The table lists the formation energy and mean nearest-neighbour distance of 8 crystals that contain nitrogen, calculated with PBEsol in VASP 6.6.1.

| crystal | structure | formation energy (eV/atom) | mean nearest-neighbour distance (Å) |
|---|---|---|---|
| ZnN2 | I4/mmm | 0.996 | 1.3808 |
| InBN2 | P-4m2 | −0.112 | 1.7761 |
| Sc2Ga3InN6 | P31m | −0.831 | 1.9858 |
| ScAl3In4N8 | Pm | −0.710 | 1.9870 |
| MoSiN2 | R-3m | −0.498 | 1.9962 |
| ZrV3N4 | Cmmm | −1.315 | 2.0697 |
| Al4As3N | Amm2 | −0.429 | 2.1873 |
| Hf5TiN6 | P4/mmm | −1.961 | 2.1936 |

Crystals with a higher formation energy tend to have a smaller mean nearest-neighbour distance, though not without exception. One exception is Al4As3N compared with Sc2Ga3InN6. Its formation energy of −0.429 eV/atom exceeds the −0.831 eV/atom of Sc2Ga3InN6, while its mean nearest-neighbour distance of 2.1873 Å is larger than the 1.9858 Å of Sc2Ga3InN6. ZnN2 shows the highest formation energy in the table (0.996 eV/atom). The lowest formation energy belongs to Hf5TiN6 (−1.961 eV/atom).